**Mean nearest-neighbour distance, work function and surface energy of films with (001) faces**

With PBEsol in GPAW, the mean nearest-neighbour distance, work function and surface energy were calculated for 16 films with (001) faces. The table collects the results.

```
crystal           crystal structure    film  mean nearest-neighbour distance (Å)  work function (eV)  surface energy (J/m²)
Li(001)                         fcc  10.8 Å                               3.0469               3.160                    0.5
CaBi2(001)                     Cmcm   9.1 Å                               3.1137               3.601                    0.6
In(001)                        Cmce   7.6 Å                               3.0474               4.002                    0.3
Ti2Zn(001)                   I4/mmm  10.7 Å                               2.7018               4.108                    2.5
MoGe2(001)                     Pnma   4.3 Å                               2.5225               4.121                    2.4
Ta2NbSi2Ge4(001)               C222   6.7 Å                               2.6325               4.284                    2.1
HfTa2Ge6(001)                  C222   6.8 Å                               2.7020               4.389                    2.1
Cu6Ag(001)                     C2/m  17.2 Å                               2.5073               4.434                    2.0
Co2SiGe(001)                   P2_1  13.5 Å                               2.2964               4.575                    2.2
CoSi(001)                     P2_13  13.2 Å                               2.2985               4.625                    2.2
CrB(001)                       Cmcm   4.3 Å                               1.9228               4.747                    4.3
Si(001)                    I4_1/amd   8.6 Å                               2.4391               4.757                    1.2
Ni2Cu3(001)                    Immm  18.6 Å                               2.4623               4.813                    2.0
CuSe2(001)                     Pa-3   9.1 Å                               2.4039               5.082                    0.3
Rh(001)                         fcc  20.9 Å                               2.6607               5.183                    2.7
CuS2(001)                      Pa-3  11.4 Å                               2.1537               5.184                    0.3
```

A larger mean nearest-neighbour distance usually comes with a smaller work function in this table, with some exceptions. Against this tendency, Rh(001) has a larger mean nearest-neighbour distance than Co2SiGe(001) (2.6607 Å against 2.2964 Å) but a larger work function (5.183 eV against 4.575 eV). A close match in mean nearest-neighbour distance does not mean a close match in work function. Ta2NbSi2Ge4(001) has 2.6325 Å and Rh(001) 2.6607 Å, yet the work function is 4.284 eV for the one and 5.183 eV for the other.